Results for crystals that contain zinc: minimum direct gap, volume per atom and effective electron mass

For 9 crystals that contain zinc, the minimum direct gap, volume per atom and effective electron mass were calculated with PBEsol using the unnamed code, and the results are given below.

| crystal | structure | minimum direct gap (eV) | volume per atom (Å³) | electron mass (mₑ) |
|---|---|---|---|---|
| CaZnC2O6 | R-3 | 5.0 | 10.643 | 1.0 |
| Zn2GaPN4 | I-4 | 2.9 | 10.553 | 0.3 |
| Mg2ZnCdO4 | P3m1 | 0.8 | 12.860 | 0.2 |
| ZnO | rock salt | 2.3 | 9.697 | 0.2 |
| ZnS | P6_3mc | 2.1 | 19.216 | 0.2 |
| MgZnSe2 | R3m | 1.6 | 24.180 | 0.1 |
| Zn3HgS4 | P3m1 | 0.8 | 20.608 | 0.1 |
| ZnO | P6_3mc | 0.6 | 11.767 | 0.1 |
| ZnSe | P6_3mc | 1.2 | 22.356 | 0.1 |

- Of all entries, MgZnSe2 has the largest volume per atom, 24.180 Å³, and ZnO (rock salt) the smallest, 9.697 Å³.
- The volume per atom generally runs against the effective electron mass: a larger effective electron mass mostly comes with a smaller volume per atom.
- The tendency does not hold for CaZnC2O6 and ZnO (rock salt). With 1.0 mₑ against 0.2 mₑ, CaZnC2O6 leads in effective electron mass, while its volume per atom of 10.643 Å³ is larger than the 9.697 Å³ of ZnO (rock salt).
- ZnS and ZnO (P6_3mc) also break the tendency: ZnS has the larger effective electron mass, 0.2 mₑ compared with 0.1 mₑ, while its volume per atom of 19.216 Å³ is larger than the 11.767 Å³ of ZnO (P6_3mc).
- In the series ZnO (P6_3mc) 11.767 Å³, ZnS 19.216 Å³, ZnSe 22.356 Å³, one element moves down its group, and the volume per atom rises at each step.